## Results for crystals that contain chromium: volume per atom and density

This table lists the volume per atom and density of 12 crystals that contain chromium, calculated with PET-OMAD-S in UPET. No calculation is needed for the mean atomic mass, since the formula fixes it.

| crystal | structure | volume per atom (Å³) | density (g/cm³) | mean atomic mass (u) |
|---|---|---|---|---|
| CrB4 | Immm | 7.29 | 4.34 | 19.0 |
| CrN | NiAs type | 7.79 | 7.04 | 33.0 |
| Cr2WMoN4 | P3m1 | 8.93 | 10.23 | 55.0 |
| ZnCr4SiC2 | P-6m2 | 10.48 | 6.44 | 40.7 |
| Li2CrO4 | Cmcm | 10.63 | 2.90 | 18.6 |
| NaLi3Cr2O8 | C2/m | 11.47 | 2.85 | 19.7 |
| Cr3Os | Pm-3n | 12.09 | 11.89 | 86.6 |
| Cr2MoSi6 | C222 | 12.19 | 5.58 | 40.9 |
| Cr3Mo | Fm-3m | 12.24 | 8.55 | 63.0 |
| CrAg2O4 | Cmcm | 13.41 | 5.87 | 47.4 |
| TaCr2 | P6_3/mmc | 13.44 | 11.73 | 95.0 |
| ZrCr2 | cubic Laves | 14.59 | 7.40 | 65.1 |

- The density ranges from 2.85 g/cm³ for NaLi3Cr2O8 up to 11.89 g/cm³ for Cr3Os.
- There is a general tendency here: the density is mostly higher where the mean atomic mass is higher.
- Compare Cr2MoSi6 with CrN. Although the mean atomic mass of Cr2MoSi6 is higher (40.9 u against 33.0 u), its density is lower, at 5.58 g/cm³ against 7.04 g/cm³.
- Although its atoms are heavier, Cr2MoSi6 is less dense than CrN. This comes down to volume per atom, which is 12.19 Å³ for Cr2MoSi6 and 7.79 Å³ for CrN. Density is mean atomic mass over volume per atom, and here the difference in volume outweighs the difference in mass.
- For the 3 crystals that contain oxygen, the mean density comes to 3.87 g/cm³. The remaining crystals average 8.13 g/cm³.